### Comparing fluorine-doped crystals that contain nitrogen by maximum gap near the Fermi level, distance to the site's neighbours and change in volume per atom

For each of 10 fluorine-doped crystals that contain nitrogen, the table gives the maximum gap near the Fermi level, distance to the site's neighbours and change in volume per atom, computed with r2SCAN using the unnamed code.

| crystal | crystal structure | defect | max. gap near the Fermi level (eV) | mean distance to neighbours (Å) | change in volume (%) |
|---|---|---|---|---|---|
| Zr2SN2 | P6_3/mmc | F-doped, cell of 40 atoms | 1.0 | 2.965 | -0.4 |
| Hf3N4 | I-43d | F-doped, cell of 28 atoms | 1.6 | 2.563 | 2.1 |
| GaN | zinc blende | F-doped, cell of 32 atoms | 1.4 | 2.239 | 1.6 |
| ZnGeN2 | Pna2_1 | F-doped, cell of 32 atoms | 2.4 | 2.221 | 1.0 |
| TaNO | P2_1/c | F-doped, cell of 24 atoms | 2.3 | 2.183 | 0.6 |
| Hf3Ti3N4O6 | Amm2 | F-doped, cell of 48 atoms | 2.4 | 2.174 | 0.5 |
| GeN2 | Pa-3 | F-doped, cell of 24 atoms | 2.6 | 2.024 | 1.9 |
| CuPN2 | I-42d | F-doped, cell of 32 atoms | 1.7 | 1.917 | 3.1 |
| MgSiN2 | Pna2_1 | F-doped, cell of 32 atoms | 3.3 | 1.874 | 1.4 |
| BN | wurtzite | F-doped, cell of 72 atoms | 3.2 | 1.837 | 1.4 |

As a loose trend, the distance to the site's neighbours is smaller in those crystals whose maximum gap near the Fermi level is larger. The trend is not without exceptions. The maximum gap near the Fermi level of F-doped ZnGeN2 is larger than that of F-doped CuPN2, 2.4 eV compared with 1.7 eV, but the distance to the site's neighbours of F-doped ZnGeN2 is larger: 2.221 Å against 1.917 Å.